We calculated the mean nearest-neighbour distance, formation energy and lattice parameter c of 14 crystals of space group P2/c. The method was SevenNet-0+D3(BJ). The program was SevenNet. The results are collected in the table below.

| crystal | mean nearest-neighbour distance (Å) | formation energy (eV/atom) | c (Å) |
|---|---|---|---|
| YTaO4 | 1.986 | -3.3541 | 5.326 |
| ScTaO4 | 1.963 | -3.2883 | 5.144 |
| HfTi3O8 | 1.949 | -3.2101 | 5.637 |
| YNbO4 | 1.987 | -3.1732 | 5.347 |
| ScNbO4 | 1.963 | -3.0927 | 5.134 |
| TiSiO4 | 1.805 | -2.8617 | 5.151 |
| MgNb2O6 | 1.904 | -2.6196 | 5.112 |
| NbInO4 | 1.974 | -2.2449 | 5.194 |
| NbBiO4 | 2.006 | -2.1335 | 5.422 |
| HfCl4 | 2.385 | -2.0187 | 6.196 |
| TiCl4 | 2.261 | -1.7224 | 5.898 |
| ZrI4 | 2.800 | -1.2757 | 6.928 |
| SnCl4 | 2.406 | -1.1236 | 6.132 |
| H8C13O | 1.172 | -0.0882 | 7.054 |

The formation energy is highest for H8C13O. Its value is -0.0882 eV/atom. The formation energy is lowest for YTaO4. Its value is -3.3541 eV/atom. There is a tendency in the table. Crystals with a higher formation energy generally show a larger lattice parameter c. It holds for most crystals, but not necessarily for all. Not every crystal follows this trend. Compare MgNb2O6 with YTaO4. MgNb2O6 has the higher formation energy of the two, -2.6196 eV/atom against -3.3541 eV/atom. Yet its lattice parameter c is smaller, 5.112 Å against 5.326 Å. Now split the table into two groups. 10 crystals contain oxygen. Their mean formation energy is -2.6066 eV/atom. The remaining crystals have a mean formation energy of -1.5351 eV/atom.